## Iridium-doped crystals, calculated density of states near the Fermi level and change in volume per atom

Set: 12 iridium-doped crystals. Quantities: density of states near the Fermi level and change in volume per atom. Source: PBE calculations in VASP.

```
crystal	crystal structure	defect	DOS within 0.4 eV of the Fermi level (states/eV per atom)	change in volume (%)
NiRuSi4	P4/mmm	Ir-doped, cell of 24 atoms	0.313	0.49
Ga3CoCu	P3m1	Ir-doped, cell of 30 atoms	0.331	1.83
AlCu	R-3m	Ir-doped, cell of 32 atoms	0.333	-1.17
Al2NiRu	P4/mmm	Ir-doped, cell of 32 atoms	0.340	0.01
Al6Co5Ru	P4/mmm	Ir-doped, cell of 24 atoms	0.389	1.66
Cu3Pt	Cu3Au type	Ir-doped, cell of 32 atoms	0.483	-0.27
PdSe2	Pa-3	Ir-doped, cell of 24 atoms	0.567	-0.90
CoSi	CsCl type	Ir-doped, cell of 32 atoms	0.662	1.82
AgOsS3	R3c	Ir-doped, cell of 30 atoms	0.683	0.19
AlRu	CsCl type	Ir-doped, cell of 32 atoms	0.719	0.02
LiCrRu2	Heusler	Ir-doped, cell of 32 atoms	0.771	0.14
HfNi2	cubic Laves	Ir-doped, cell of 24 atoms	0.782	1.33
```

Of all entries, Ir-doped Ga3CoCu shows the largest change in volume per atom, 1.83 %. At the other end is Ir-doped AlCu, with -1.17 %. No clear trend links the density of states near the Fermi level to the change in volume per atom here.